### Silicon vacancies in crystals that contain silicon: density of states near the Fermi level and maximum shift of a host atom

For 7 silicon vacancies in crystals that contain silicon I calculated the density of states near the Fermi level and maximum shift of a host atom with PBEsol, using the unnamed plane-wave code. The results are in the table below.

```
crystal	crystal structure	defect	DOS within 0.4 eV of the Fermi level (states/eV per atom)	max. shift of a host atom (Å)
UOs2Si2	I4/mmm	Si vacancy, cell of 29 atoms	1.2	0.50
BaPtSi3	I4mm	Si vacancy (5-fold site), cell of 24 atoms	0.3	0.34
ThLaPt4Si4	Cmmm	Si vacancy (site 2 of 2), cell of 29 atoms	0.5	0.21
Ti3PtSi4	Pm	Si vacancy (site 3 of 4), cell of 31 atoms	0.6	0.19
ThOsSi3	I4mm	Si vacancy (5-fold site), cell of 24 atoms	0.4	0.18
TiSi2	Cmcm	Si vacancy (8-fold site), cell of 29 atoms	0.3	0.12
Ti3NbSi3Ge	Pm	Si vacancy (site 2 of 3), cell of 31 atoms	0.7	0.11
```

Maximum shift of a host atom ranges from 0.11 Å for the Si vacancy in Ti3NbSi3Ge up to 0.50 Å for the Si vacancy in UOs2Si2. Knowing the density of states near the Fermi level of a crystal here tells you little about its maximum shift of a host atom.